### Crystals that contain gallium: elastic constant C44 and volume per atom

The table covers 14 crystals that contain gallium. Their elastic constant C44 and volume per atom were obtained from calculations with PET-OMAD-S in UPET.

```
crystal            C44 (GPa)  volume per atom (Å³)
Ga4GeSn3 (I-42m)         3.3                  21.5
GaIn3Sb4 (P3m1)         17.4                  33.1
Ga2In5As7 (R3m)         23.0                  26.7
Al3Ga2Sb4As (R3m)       24.9                  27.6
Ga8Bi2SbP5 (R3m)        26.0                  23.6
Y3GaN4 (P-43m)          37.5                  16.1
Ga2CuIr (Heusler)       51.5                  13.6
GaP (zinc blende)       58.8                  20.1
LuYGaN3 (P3m1)          65.6                  12.1
Sc3GaN4 (P-43m)         66.0                  13.5
YScGaN3 (P3m1)          71.8                  11.6
Sc2ZnGa (P4/mmm)        74.5                  18.0
GaMoSi (P3_212)        101.6                  14.0
Sc2GaN3 (I4/mmm)       163.9                  10.7
```

A higher elastic constant C44 mostly goes with a smaller volume per atom. Al3Ga2Sb4As has a higher elastic constant C44 than Ga4GeSn3, 24.9 GPa against 3.3 GPa, but a larger volume per atom, 27.6 Å³ against 21.5 Å³. This runs against the trend. Sc2ZnGa versus Ga2CuIr is a further counterexample: the elastic constant C44 is higher for Sc2ZnGa (74.5 GPa against 51.5 GPa), whereas the volume per atom is larger for Sc2ZnGa (18.0 Å³ against 13.6 Å³). Not all of these crystals are necessarily accessible in practice. Some have so far only been computed.